Silicon vacancies: computed maximum shift of a host atom and outward shift of the neighbours

Using UPET 0.3.1 at the PET-OMat-S level, we obtain the maximum shift of a host atom and outward shift of the neighbours of 12 silicon vacancies, listed in the table.

```
crystal    crystal structure                                                      defect  max. shift of a host atom (Å)  mean outward shift of neighbours (Å)
CoNiSi4               P4/mmm                                Si vacancy, cell of 23 atoms                           0.05                                 −0.01
TiNbSi4                 F222                 Si vacancy (10-fold site), cell of 35 atoms                           0.10                                 −0.01
LaFeSi                P4/nmm                                Si vacancy, cell of 23 atoms                           0.12                                 −0.01
Co3IrSi4                  R3  Si vacancy (next to 6 Co, 1 Ir and 6 Si), cell of 31 atoms                           0.12                                 −0.02
PtIrSi2               Pmc2_1  Si vacancy (next to 4 Ir, 2 Pt and 2 Si), cell of 31 atoms                           0.13                                  0.00
ZrSiO4                I4_1/a                                Si vacancy, cell of 23 atoms                           0.21                                  0.20
Si5GeN8                   Pm                  Si vacancy (site 5 of 5), cell of 27 atoms                           0.23                                  0.20
SiSnC2                  P3m1                  Si vacancy (site 1 of 3), cell of 35 atoms                           0.45                                  0.32
Nb2Si3C5                Imm2                  Si vacancy (site 1 of 2), cell of 29 atoms                           0.51                                  0.38
HfTiSi2O8              I-4m2                  Si vacancy (site 1 of 2), cell of 35 atoms                           0.68                                  0.22
HfSi5N8                  I-4                  Si vacancy (site 1 of 2), cell of 27 atoms                           0.96                                 −0.10
ZnSiH6                  Imma                                Si vacancy, cell of 31 atoms                           1.35                                 −0.28
```

Among the crystals, the Si vacancy in Nb2Si3C5 reaches the largest outward shift of the neighbours with 0.38 Å, while the Si vacancy in ZnSiH6 shows the smallest outward shift of the neighbours with −0.28 Å. For these crystals, knowing the outward shift of the neighbours tells us little about the maximum shift of a host atom.